### Calculated Poisson's ratio, elastic constant C12, density of states near the Fermi level and shear modulus for crystals of two elements

Below are the Poisson's ratio, elastic constant C12, density of states near the Fermi level and shear modulus for 12 crystals of two elements. All values were calculated with LDA using GPAW.

| crystal | structure | Poisson's ratio | C12 (GPa) | DOS within 0.2 eV of the Fermi level (states/eV per atom) | shear modulus (GPa) |
|---|---|---|---|---|---|
| CuIr | P4/mmm | 0.361 | 226.14 | 1.4 | 85.46 |
| CrN | rock salt | 0.343 | 195.15 | 0.8 | 121.95 |
| VC | rock salt | 0.223 | 147.96 | 0.5 | 232.86 |
| NbIr | P4/mmm | 0.321 | 146.61 | 0.8 | 119.74 |
| NbRh | P4/mmm | 0.338 | 140.26 | 0.8 | 93.40 |
| Ag3Au | Cu3Au type | 0.385 | 138.66 | 0.3 | 37.98 |
| TaC | rock salt | 0.228 | 134.12 | 0.3 | 239.76 |
| Cu2Ge | antifluorite | 0.422 | 122.61 | 0.4 | 21.35 |
| YNi2 | cubic Laves | 0.328 | 117.92 | 0.5 | 57.26 |
| InAg3 | Cu3Au type | 0.388 | 113.15 | 0.3 | 29.56 |
| Si3C | R-3m | 0.375 | 102.76 | 0.3 | 35.59 |
| NaGe2 | CdI2 type | 0.289 | 31.58 | 0.4 | 18.11 |

A higher shear modulus mostly goes with a higher elastic constant C12 in this table. Compare TaC with CuIr. The shear modulus of TaC is higher (239.76 GPa against 85.46 GPa), while its elastic constant C12 is lower (134.12 GPa against 226.14 GPa).